Calculations with PBEsol in the unnamed code supplied the maximum atomic spin moment, density of states near the Fermi level and distance to the site's neighbours for the 9 point defects in crystals that contain iron listed here.

| crystal | crystal structure | defect | max. spin moment of an atom (μB) | DOS within 0.4 eV of the Fermi level (states/eV per atom) | mean distance to neighbours (Å) |
|---|---|---|---|---|---|
| FePt3 | P4/mmm | Ni-doped, cell of 32 atoms | 3.296 | 0.936 | 2.68 |
| GaFe6Bi | P-6m2 | Mn-doped, cell of 24 atoms | 2.346 | 0.799 | 2.63 |
| MnFeNi5Pt | Immm | Au-doped, cell of 32 atoms | 3.208 | 0.851 | 2.55 |
| GaFe3 | Cu3Au type | Al-doped, −0.75% biaxial strain in the (001) plane, cell of 32 atoms | 2.312 | 0.659 | 2.54 |
| Fe2Si | I4/mmm | Sb-doped, cell of 27 atoms | 1.811 | 0.872 | 2.51 |
| FeGe2 | I4/mcm | Co-doped, cell of 24 atoms | 1.383 | 0.547 | 2.49 |
| Fe | bcc | Ru-doped, cell of 32 atoms | 2.253 | 0.937 | 2.46 |
| Fe8Co3Ni | Pm-3m | As-doped, cell of 24 atoms | 2.704 | 0.889 | 2.35 |
| ZrFe4P2 | P4_2/mnm | As-doped, cell of 28 atoms | 1.119 | 1.030 | 2.32 |

A larger maximum atomic spin moment usually goes along with a larger distance to the site's neighbours, although the pattern is not strict. One departure from the rule concerns As-doped Fe8Co3Ni and Sb-doped Fe2Si. Although As-doped Fe8Co3Ni has the larger maximum atomic spin moment (2.704 μB, compared with 1.811 μB), its distance to the site's neighbours of 2.35 Å is smaller than the 2.51 Å of Sb-doped Fe2Si.